## Computed mean nearest-neighbour distance, density and minimum direct gap for crystals that contain indium

For 15 crystals that contain indium, we calculated the mean nearest-neighbour distance, density and minimum direct gap with LDA in SIESTA, and the results are collected in the table below.

```
crystal      structure  mean nearest-neighbour distance (Å)  density (g/cm³)  minimum direct gap (eV)
Al2Ga2InP5          Cm                               2.3689              3.7                    1.738
InB3N4            C2/m                               1.5255              4.1                    0.227
Al5InN6            R32                               1.9032              4.4                    2.686
KInO2             R-3m                               2.2479              4.7                    0.777
Al2In3Sb3P2       Imm2                               2.5879              4.9                    0.295
In2CuAgS4          I-4                               2.3424              5.0                    0.249
MgIn2Se4          R-3m                               2.5710              5.1                    0.198
GaIn3Se2S2        P3m1                               2.5380              5.2                    0.365
Sc2AlInN4         P2/m                               2.1639              5.6                    1.411
In2IBr              Cm                               3.0856              5.8                    0.741
Y2GaInO6         P-6m2                               2.0486              5.9                    2.679
GaInTe5            I-4                               2.7372              6.3                    0.708
AlInO3            R-3c                               1.9267              6.5                    2.246
AlIn5N6           P3m1                               2.0779              6.5                    0.216
In3BN4          Cmc2_1                               1.8468              7.0                    0.490
```

- Of all entries, Al5InN6 has the largest minimum direct gap (2.686 eV) and MgIn2Se4 the smallest (0.198 eV).
- Within this set, the minimum direct gap shows no evident dependence on the mean nearest-neighbour distance.
- Separating the 3 crystals that contain oxygen from the rest gives mean minimum direct gaps of 1.901 eV and 0.777 eV, respectively.
- Al2Ga2InP5 and In2CuAgS4 have nearly the same mean nearest-neighbour distance (2.3689 Å and 2.3424 Å) but clearly different minimum direct gaps (1.738 eV and 0.249 eV).

Compared with measurement, LDA usually yields slightly smaller volumes and hence slightly higher densities.